### A look at point defects in crystals that contain zirconium through their defect formation energy and density of states near the Fermi level

Here are 12 point defects in crystals that contain zirconium, each with its defect formation energy and density of states near the Fermi level as calculated by PBEsol. The calculations were run in VASP.

| crystal | crystal structure | defect | defect formation energy (eV) | DOS within 0.4 eV of the Fermi level (states/eV per atom) |
|---|---|---|---|---|
| ZrNbCN | P4/mmm | C vacancy, cell of 31 atoms | 0.25 | 0.37 |
| ZrHfTiN3 | Imm2 | Zr vacancy, cell of 29 atoms | 3.09 | 0.31 |
| ZrCuSiAs | P4/nmm | Zr-on-Si antisite, cell of 32 atoms | 2.92 | 0.36 |
| Zr3Hg | Pm-3n | Zr-on-Hg antisite, cell of 32 atoms | 2.00 | 0.99 |
| Zr4TiC5 | C2/m | Zr vacancy (site 1 of 2), cell of 29 atoms | 9.48 | 0.30 |
| ZrHfTi2Si8 | C222 | Si vacancy (next to 2 Hf, 9 Si and 3 Ti), cell of 35 atoms | 2.61 | 0.42 |
| ZrTi2N3 | P-3m1 | N vacancy (next to 3 Ti and 3 Zr), cell of 23 atoms | 3.20 | 0.41 |
| ZrVN2 | P-3m1 | C interstitial, −4.5% biaxial strain in the (0001) plane, cell of 37 atoms | 4.36 | 0.48 |
| ZrHf2CN2 | Imm2 | Hf vacancy (site 1 of 2), cell of 29 atoms | 4.69 | 0.21 |
| ZrTiH4 | C2/m | O interstitial, cell of 25 atoms | -2.95 | 0.35 |
| Zr4Co7Ge6 | Im-3m | Zr-on-Co antisite (6-fold site), cell of 34 atoms | 1.22 | 0.58 |
| Zr2HfCN2 | P-3m1 | N-on-C antisite, cell of 24 atoms | -1.95 | 0.30 |

There is no evident pattern connecting the defect formation energy with the density of states near the Fermi level among these crystals. No crystal here exceeds the Zr-on-Hg antisite in Zr3Hg in density of states near the Fermi level, which reaches 0.99 states/eV per atom, and none falls below the Hf vacancy in ZrHf2CN2, at 0.21 states/eV per atom. All defects are treated as neutral, with energies given for atoms exchanged with the pure elements.